The table lists the maximum shift of a host atom and gap between filled and empty levels of 11 oxygen interstitials in crystals that contain phosphorus, calculated with PBE in VASP.

```
crystal,crystal structure,defect,max. shift of a host atom (Å),gap between filled and empty levels (eV)
Al5As3P2,R3m,"O interstitial, cell of 41 atoms",0.39,1.285
Al2In3P5,R3m,"O interstitial, cell of 31 atoms",0.42,1.206
B6P,R-3m,"O interstitial, cell of 29 atoms",0.42,2.255
LaZnPO,Pmmn,"O interstitial, +0.5% biaxial strain in the (100) plane, cell of 33 atoms",0.43,0.538
GaAlP2,R3m,"O interstitial, cell of 29 atoms",0.45,1.547
AlInAsP,R3m,"O interstitial, cell of 29 atoms",0.46,0.710
Ga4AsP3,P-43m,"O interstitial, cell of 33 atoms",0.49,1.180
Al2In3As2P3,R3m,"O interstitial, cell of 31 atoms",0.51,0.567
AlGaIn2P4,P-42m,"O interstitial, cell of 33 atoms",0.52,1.130
InP,wurtzite,"O interstitial, cell of 37 atoms",0.58,0.537
In3AsP2,I-4m2,"O interstitial, cell of 31 atoms",0.60,0.162
```

A larger gap between filled and empty levels is, for the most part, accompanied by a smaller maximum shift of a host atom. The O interstitial in Ga4AsP3 and the O interstitial in LaZnPO depart from this pattern. The gap between filled and empty levels is larger for the O interstitial in Ga4AsP3 (1.180 eV) than for the O interstitial in LaZnPO (0.538 eV), yet the maximum shift of a host atom of the O interstitial in Ga4AsP3, at 0.49 Å, is larger than the 0.43 Å found for the O interstitial in LaZnPO.

The tendency also fails for the O interstitial in GaAlP2 and the O interstitial in Al2In3P5. Of the two, the O interstitial in GaAlP2 has the larger gap between filled and empty levels, at 1.547 eV against 1.206 eV, while its maximum shift of a host atom (0.45 Å) is larger than that of the O interstitial in Al2In3P5 (0.42 Å). Among the crystals, 6 contain indium. Their gaps between filled and empty levels average 0.719 eV, those of the others 1.361 eV.